We calculated the electron mean free path at 300 K, lattice parameter a and phonon-limited resistivity at 300 K of 9 crystals of the Cu3Au type that contain platinum with PBEsol. The calculations were run in the unnamed code. The results are in the table. The mean atomic mass follows from the formula alone. It is not a result of the calculations.

```
crystal  electron mean free path at 300 K (nm)  mean atomic mass (u)  a (Å)  resistivity from phonons at 300 K (μΩ cm)
TaPt3                                     1.68                 191.5   3.95                                      59.29
InPt3                                     5.78                 175.0   3.99                                      19.86
ScPt3                                     9.19                 157.5   3.95                                      15.11
LuPt3                                    10.38                 190.1   4.03                                      14.43
TiPt3                                    44.30                 158.3   3.90                                      13.63
ZnPt3                                     6.06                 162.7   3.88                                      13.53
CuPt3                                    10.63                 162.2   3.84                                       7.91
AgPt3                                    12.05                 173.3   3.94                                       7.48
Ag3Pt                                    38.24                 129.7   4.01                                       2.79
```

The longest electron mean free path at 300 K belongs to TiPt3, with 44.30 nm. The shortest electron mean free path at 300 K belongs to TaPt3, with 1.68 nm. The electron mean free path at 300 K and the phonon-limited resistivity at 300 K tend to move in opposite directions. A crystal with a longer electron mean free path at 300 K usually has a lower phonon-limited resistivity at 300 K. Compare LuPt3 with ZnPt3. The electron mean free path at 300 K is longer for LuPt3 (10.38 nm) than for ZnPt3 (6.06 nm). But the phonon-limited resistivity at 300 K of LuPt3 (14.43 μΩ cm) is higher than that of ZnPt3 (13.53 μΩ cm).